**How germanium vacancies in crystals that contain germanium compare in outward shift of the neighbours, defect formation energy and maximum shift of a host atom**

What follows are the calculated outward shift of the neighbours, defect formation energy and maximum shift of a host atom of 6 germanium vacancies in crystals that contain germanium. The method was PBEsol, and the program was GPAW 26.7.0.

```json
[
  {"crystal": "SiGe7", "crystal structure": "R3m", "defect": "Ge vacancy (site 1 of 3), +1.6% biaxial strain in the (111) plane, cell of 31 atoms", "mean outward shift of neighbours (Å)": -0.20, "defect formation energy (eV)": 2.80, "max. shift of a host atom (Å)": 0.4},
  {"crystal": "Si3Ge2Sn", "crystal structure": "Imm2", "defect": "Ge vacancy (next to 4 Si), cell of 29 atoms", "mean outward shift of neighbours (Å)": -0.65, "defect formation energy (eV)": 1.11, "max. shift of a host atom (Å)": 2.4},
  {"crystal": "Si7Ge5", "crystal structure": "Cm", "defect": "Ge vacancy (site 2 of 5), cell of 35 atoms", "mean outward shift of neighbours (Å)": -0.36, "defect formation energy (eV)": 3.38, "max. shift of a host atom (Å)": 0.7},
  {"crystal": "SrGe2", "crystal structure": "CdI2 type", "defect": "Ge vacancy, cell of 26 atoms", "mean outward shift of neighbours (Å)": -0.40, "defect formation energy (eV)": 1.26, "max. shift of a host atom (Å)": 0.4},
  {"crystal": "SiGe", "crystal structure": "P3m1", "defect": "Ge vacancy (next to 1 Ge and 3 Si), cell of 31 atoms", "mean outward shift of neighbours (Å)": -0.19, "defect formation energy (eV)": 2.87, "max. shift of a host atom (Å)": 0.6},
  {"crystal": "Si3Ge3N8", "crystal structure": "R-3m", "defect": "Ge vacancy (4-fold site), cell of 27 atoms", "mean outward shift of neighbours (Å)": 0.16, "defect formation energy (eV)": 8.18, "max. shift of a host atom (Å)": 0.2}
]
```

At the top of the defect formation energy scale sits the Ge vacancy in Si3Ge3N8, with 8.18 eV. At the bottom sits the Ge vacancy in Si3Ge2Sn, with 1.11 eV. Crystals with a higher defect formation energy tend to have a larger outward shift of the neighbours as well. The Ge vacancy in Si7Ge5 and the Ge vacancy in SiGe7 break the pattern. The defect formation energy of the Ge vacancy in Si7Ge5, 3.38 eV, is higher than the 2.80 eV of the Ge vacancy in SiGe7. Even so, its outward shift of the neighbours is smaller: −0.36 Å against −0.20 Å.